**Band gap and effective hole mass across crystals of 5 elements**

For 10 crystals of 5 elements, band gap and effective hole mass were calculated with AM05 in SIESTA and are tabulated below. Structures were relaxed beforehand with PBEsol. Mean atomic masses are taken from the formulas rather than computed.

| crystal | structure | band gap (eV) | hole mass (mₑ) | mean atomic mass (u) |
|---|---|---|---|---|
| Mg8Hg4Te7Se4S | P3m1 | 0.6 | 0.2 | 93 |
| Al2Ga3InAsN5 | P3 | 1.4 | 0.7 | 44 |
| RbKY2Cd2As4 | Cm | 0.7 | 0.4 | 83 |
| Mg8Hg4TeSe4S7 | P3m1 | 0.9 | 0.3 | 69 |
| HfSiGeSnO8 | P2 | 2.3 | 3.5 | 44 |
| BaSrHfTiO6 | P4/mmm | 1.8 | 1.5 | 55 |
| BaAlGaCl2O3 | P-62c | 3.2 | 0.9 | 44 |
| Al2Ga3InAs4N2 | Cm | 0.8 | 0.5 | 59 |
| BaAlGaH2O3 | P-62c | 2.7 | 1.1 | 36 |
| ZrHfSn2Pb4O12 | Amm2 | 2.2 | 0.7 | 76 |

Extremes of effective hole mass: HfSiGeSnO8 at 3.5 mₑ and Mg8Hg4Te7Se4S at 0.2 mₑ. Band gap and effective hole mass tend to increase together across the table. BaAlGaCl2O3 and HfSiGeSnO8 run against this trend. The band gap of BaAlGaCl2O3 is larger (3.2 eV against 2.3 eV), but its effective hole mass is smaller (0.9 mₑ against 3.5 mₑ). Whether every one of these crystals can be made is not shown by these calculations. Some exist only on paper.